Computed elastic constant C44 and longitudinal speed of sound for a set of crystals that contain zirconium

The table below lists the elastic constant C44 and longitudinal speed of sound of 13 crystals that contain zirconium. All values were calculated with PET-OMat-S in UPET 0.3.1.

\begin{tabular}{lrr}
\hline
crystal & C44 (GPa) & longitudinal speed of sound (km/s) \\
\hline
ZrHfMoN3 (P-3m1) & 176.53 & 6.2 \\
ZrHfTi4N6 (P3m1) & 167.13 & 7.9 \\
Zr6TiN7 (R-3m) & 159.13 & 7.7 \\
Zr3V2CN4 (R-3m) & 144.36 & 7.8 \\
ZrNb2CN2 (I4/mmm) & 113.89 & 7.7 \\
Zr3N4 (Fd-3m) & 99.54 & 7.3 \\
ZrCoP (half-Heusler) & 79.05 & 6.6 \\
ZrVN2 (P-6m2) & 75.42 & 7.7 \\
ZrCoSi2 (P4/mmm) & 65.92 & 5.8 \\
Ba2Zr2Hf3O12 (R-3) & 55.19 & 5.3 \\
ZrZn2 (cubic Laves) & 54.40 & 4.9 \\
Zr2MnAl (Heusler) & 38.40 & 5.2 \\
ZrH2 (I4/mmm) & 22.85 & 5.4 \\
\hline
\end{tabular}

Among these crystals, the elastic constant C44 is highest for ZrHfMoN3 and lowest for ZrH2, with values of 176.53 GPa and 22.85 GPa respectively. There is a general tendency for the elastic constant C44 to be higher where the longitudinal speed of sound is higher. Not every crystal fits this picture. For ZrNb2CN2 the longitudinal speed of sound is 7.7 km/s, which is higher than the 6.2 km/s of ZrHfMoN3, but for ZrHfMoN3 the elastic constant C44 is 176.53 GPa, and that of ZrNb2CN2, 113.89 GPa, is lower. Compare Zr3V2CN4 with ZrVN2. With a longitudinal speed of sound of 7.8 km/s and 7.7 km/s respectively, they are very close in this respect, whereas the elastic constant C44 is 144.36 GPa for Zr3V2CN4 and 75.42 GPa for ZrVN2.